**Computed outward shift of the neighbours, maximum shift of a host atom and defect formation energy for a set of point defects in crystals that contain antimony**

In the table, 11 point defects in crystals that contain antimony are listed together with their outward shift of the neighbours, maximum shift of a host atom and defect formation energy, obtained from MACE-MPA-0 calculations performed in MACE.

| crystal | crystal structure | defect | mean outward shift of neighbours (Å) | max. shift of a host atom (Å) | defect formation energy (eV) |
|---|---|---|---|---|---|
| Ga3InSb3As | Amm2 | Sb vacancy (next to 2 Ga and 2 In), cell of 31 atoms | −0.602 | 0.84 | 1.3 |
| Al3SbAsP | P3m1 | Al vacancy (next to 3 As and 1 Sb), cell of 23 atoms | −0.273 | 0.43 | 2.4 |
| Al2GaSb3 | P3m1 | Sb-on-Al antisite (site 4 of 4), cell of 36 atoms | 0.199 | 0.21 | 1.1 |
| GaAlSb2 | R3m | Ga-on-Sb antisite (next to 3 Al and 1 Ga), cell of 28 atoms | −0.128 | 0.16 | 1.1 |
| Al2In3Sb3As2 | Imm2 | Sb-on-In antisite (site 2 of 3), cell of 30 atoms | 0.071 | 0.08 | 1.0 |
| Al2SbAs | Cm | Al vacancy (site 1 of 6), cell of 23 atoms | −0.265 | 0.43 | 2.2 |
| ZrHf2Ni4Sb4 | I-42m | Ni vacancy, cell of 32 atoms | −0.044 | 0.17 | 1.4 |
| AlGaSbP | P3m1 | P vacancy, cell of 35 atoms | −0.485 | 1.87 | 2.2 |
| SnBiSbTe4 | – | Bi-on-Sn antisite, sheet, cell of 28 atoms | 0.011 | 0.08 | 0.1 |
| La2BiSb | R-3m | Bi-on-Sb antisite, cell of 28 atoms | 0.027 | 0.03 | 0.4 |
| CoSbS | P2_13 | S-on-Sb antisite, cell of 24 atoms | −0.180 | 0.21 | 0.8 |

Of the crystals listed, the Al vacancy in Al3SbAsP has the highest defect formation energy, 2.4 eV, and the Bi-on-Sn antisite in SnBiSbTe4 has the lowest defect formation energy, 0.1 eV. A broad positive relation between defect formation energy and maximum shift of a host atom is observed: a higher defect formation energy mostly goes with a larger maximum shift of a host atom. This does not hold for the Ga-on-Sb antisite in GaAlSb2 compared with the S-on-Sb antisite in CoSbS. With a higher defect formation energy, 1.1 eV versus 0.8 eV, the Ga-on-Sb antisite in GaAlSb2 nonetheless has a smaller maximum shift of a host atom, 0.16 Å versus 0.21 Å. Separating the 6 crystals that contain aluminium from the others gives mean defect formation energies of 1.7 eV and 0.8 eV, respectively.